This table contains 9 crystals of space group P4/mmm with their band gap and minimum optical phonon frequency, calculated with SCAN in VASP. Unlike the other columns, mean atomic mass does not come from the calculations but from the formula.

\begin{tabular}{lrrr}
\hline
crystal & band gap (eV) & min. optical phonon at Γ (cm⁻¹) & mean atomic mass (u) \\
\hline
TiGa & 0.000 & 176.8 & 58.80 \\
SnPb3Te3Se & 0.000 & -48.4 & 150.26 \\
TaAl & 0.000 & 215.2 & 103.97 \\
TaNb & 0.000 & 125.0 & 136.93 \\
ScInN2 & 0.904 & 236.4 & 46.95 \\
InAlN2 & 1.787 & -84.3 & 42.45 \\
SrZrAl2O6 & 2.126 & -247.2 & 32.88 \\
CaZrAl2O6 & 2.161 & -240.7 & 28.13 \\
MgZrAl2O6 & 2.341 & -243.7 & 26.55 \\
\hline
\end{tabular}

Minimum optical phonon frequency ranges from -247.2 cm⁻¹ for SrZrAl2O6 to 236.4 cm⁻¹ for ScInN2. Crystals with a larger band gap tend to have a lower minimum optical phonon frequency.

One exception: band gap is 0.904 eV for ScInN2 and 0.000 eV for SnPb3Te3Se, while minimum optical phonon frequency is 236.4 cm⁻¹ for ScInN2 and -48.4 cm⁻¹ for SnPb3Te3Se, so the minimum optical phonon frequency of ScInN2 is higher despite its larger band gap. In the series MgZrAl2O6 -243.7 cm⁻¹, CaZrAl2O6 -240.7 cm⁻¹, SrZrAl2O6 -247.2 cm⁻¹, one element is replaced by the next heavier member of its group. Minimum optical phonon frequency does not change monotonically. Phonon frequencies below zero in the table are imaginary frequencies written with a minus sign. Their presence means the structure is not stable as given.